Band gap, volume per atom and lattice parameter c of crystals of space group R32 that contain oxygen

In this exercise we look at 7 crystals of space group R32 that contain oxygen. For each one, the band gap, volume per atom and lattice parameter c were calculated with PBE, using GPAW 26.7.0. As a rule, PBE underestimates band gaps compared with measurement. Keep in mind that some of these crystals exist only on paper, and calculations of this kind cannot tell us whether all of them can be made.

```
crystal    band gap (eV)  volume per atom (Å³)   c (Å)
BaLaSn2O6            0.0                 15.04  14.529
ScAlO3               4.4                 10.34  13.721
BaSc2ZrO6            3.1                 13.52  14.279
LaLuAl2O6            4.9                 10.79  13.002
Mn4S3O3              0.0                 13.21  15.149
LaYSc2O6             4.0                 13.10  13.855
LiTa2AgO6            2.0                 11.81  13.930
```

Here the two properties run against each other: where the band gap is larger, the lattice parameter c is usually smaller. Compare BaSc2ZrO6 and LiTa2AgO6. BaSc2ZrO6 has the larger band gap, 3.1 eV against 2.0 eV. But its lattice parameter c, 14.279 Å, is larger than the 13.930 Å of LiTa2AgO6. The 3 crystals that contain scandium have a mean band gap of 3.8 eV. For the others, the mean is 1.7 eV.